## Mean nearest-neighbour distance and density of crystals of space group R-3m that contain gallium

The table lists mean nearest-neighbour distance and density for 7 crystals of space group R-3m that contain gallium, all calculated with PET-MAD-S 1.6 in UPET.

| crystal | mean nearest-neighbour distance (Å) | density (g/cm³) |
|---|---|---|
| Ga2SbBr | 2.88 | 5.552 |
| Ga2SbCl | 2.86 | 5.042 |
| Ga2SbF | 2.72 | 6.345 |
| Li3Ga2 | 2.65 | 3.543 |
| GaInN2 | 2.19 | 8.035 |
| YAlGa2N4 | 2.15 | 6.239 |
| LiGaO2 | 2.03 | 5.130 |

The mean nearest-neighbour distance is largest for Ga2SbBr (2.88 Å) and smallest for LiGaO2 (2.03 Å). The density does not follow the mean nearest-neighbour distance in any clear way across these crystals. Step by step down the group, the mean nearest-neighbour distance goes up: Ga2SbF 2.72 Å, Ga2SbCl 2.86 Å, Ga2SbBr 2.88 Å.